### Crystals that contain lead and their calculated density, elastic constant C13 and elastic constant C12

For 16 crystals that contain lead, the density, elastic constant C13 and elastic constant C12 were calculated with PBE, using CP2K. The results are given in the table below.

```
crystal,structure,density (g/cm³),C13 (GPa),C12 (GPa)
CdPtPb,P4/nmm,11.60,56.8,61.87
LaSnPb2,P4/mmm,9.19,40.5,40.97
ZrSnPb2O6,P4/mmm,8.22,85.5,104.53
GePb2C,P3m1,7.83,31.2,37.06
SnPb6Se7,R-3,7.64,34.7,23.21
SnPb6Te7,R-3,7.61,28.6,16.74
SiPbC2,I-42d,7.58,94.7,81.36
SiPbC2,P6_3mc,7.54,43.5,74.20
Ni3SnPbS2,R-3m,7.47,45.0,51.50
SiPb3,R3m,7.18,22.6,23.64
SiSn2Pb7,R3m,7.09,18.4,20.68
SiGePb2,R3m,6.68,18.3,23.86
Ge2PbSe3,P-3m1,6.48,37.4,22.06
HgPbTeSe,R3m,6.41,27.9,29.87
Li2InPb,P4/mmm,6.38,23.4,11.17
SiSn2Pb,R3m,5.72,21.5,24.78
```

Crystals with a higher elastic constant C12 tend to have a higher elastic constant C13 as well. The tendency does not hold for every pair. For SiGePb2, the elastic constant C12 is higher than for SnPb6Te7 (23.86 GPa and 16.74 GPa), but the elastic constant C13 is lower (18.3 GPa and 28.6 GPa). Similarly, HgPbTeSe and Ge2PbSe3 do not conform. The elastic constant C12 of HgPbTeSe, 29.87 GPa, is higher than the 22.06 GPa of Ge2PbSe3. Even so, the elastic constant C13 of HgPbTeSe (27.9 GPa) is lower than that of Ge2PbSe3 (37.4 GPa).